# Table of formation energy, density and mean nearest-neighbour distance for crystals that contain sulfur

We calculated the formation energy, density and mean nearest-neighbour distance of 13 crystals that contain sulfur with PBEsol, using VASP. The results are listed below. The mean atomic mass is not a calculated result. It follows directly from the formula.

```
crystal         structure  formation energy (eV/atom)  density (g/cm³)  mean atomic mass (u)  mean nearest-neighbour distance (Å)
Ba2Ag2CS            P-6m2                      -0.086            6.392                 89.08                               2.6790
Hg6Se5S              P3m1                      -0.186            7.931                135.87                               2.6320
Zn2Hg2Te3S             Pm                      -0.251            6.816                118.35                               2.5702
HgPtS2               P3m1                      -0.279            8.452                114.95                               2.5984
PbS           zinc blende                      -0.290            5.674                119.63                               2.8331
Sn4Te3S                Pm                      -0.306            6.244                111.21                               2.9386
MgZnHg6Se2S6           Cm                      -0.382            6.791                102.72                               2.4699
ZnCu2SnSe2S2           P1                      -0.426            5.269                 66.66                               2.3292
Zn3Hg2Se4S            R3m                      -0.464            6.477                 94.53                               2.4462
CdPbS2                 Cm                      -0.532            7.058                 95.93                               2.7603
ZrMoCS              P-6m2                      -0.849            6.998                 57.81                               2.2950
Li3V3SeS5              Cm                      -1.138            3.905                 34.41                               2.3600
Mg5SeS4               R3m                      -1.371            2.352                 32.87                               2.4557
```

There is a tendency for the mean nearest-neighbour distance to be larger when the mean atomic mass is higher. Hg6Se5S and Sn4Te3S run counter to this tendency. The mean atomic mass of Hg6Se5S (135.87 u) exceeds that of Sn4Te3S (111.21 u), whereas the mean nearest-neighbour distance of Hg6Se5S (2.6320 Å) is smaller than that of Sn4Te3S (2.9386 Å).